# Crystals that contain tungsten: Young's modulus, Poisson's ratio and volume per atom

For each of 13 crystals that contain tungsten, the table shows the Young's modulus, Poisson's ratio and volume per atom. These are calculated values (rVV10, the unnamed code).

```
crystal,structure,Young's modulus (GPa),Poisson's ratio,volume per atom (Å³)
ZnWO4,P2/c,131.31,0.35,11.402
WTe2,Pa-3,113.25,0.30,25.858
WTe2,CdI2 type,52.75,0.28,26.782
NbWMo2S8,P-6m2,82.23,0.26,18.902
W3Te4S2,P1,60.95,0.26,24.378
TaW3Se2S6,P3m1,84.13,0.25,19.621
NbW3Se8,P-6m2,75.56,0.25,21.733
WMoTeS3,P2_1/m,77.68,0.25,20.738
WMoSe2S2,P3m1,86.50,0.24,19.914
WMoTe4,Pmmn,67.55,0.22,26.614
W2Te3Se,P3m1,73.35,0.22,25.216
W2Te3Se,P-6m2,73.49,0.22,25.216
W2Te3Se,Cm,71.53,0.22,25.376
```

The range of volume per atom runs from 11.402 Å³ for ZnWO4 up to 26.782 Å³ for WTe2 (CdI2 type). As a rule, a higher Young's modulus comes with a smaller volume per atom here, with some exceptions. The tendency does not hold for WTe2 (Pa-3) and NbW3Se8. With 113.25 GPa, WTe2 (Pa-3) has a higher Young's modulus than NbW3Se8 (75.56 GPa), while its volume per atom, 25.858 Å³, is larger than that of NbW3Se8 (21.733 Å³). Crystals that contain tellurium (8 of them) average 25.022 Å³ in volume per atom, against 18.314 Å³ for the remainder.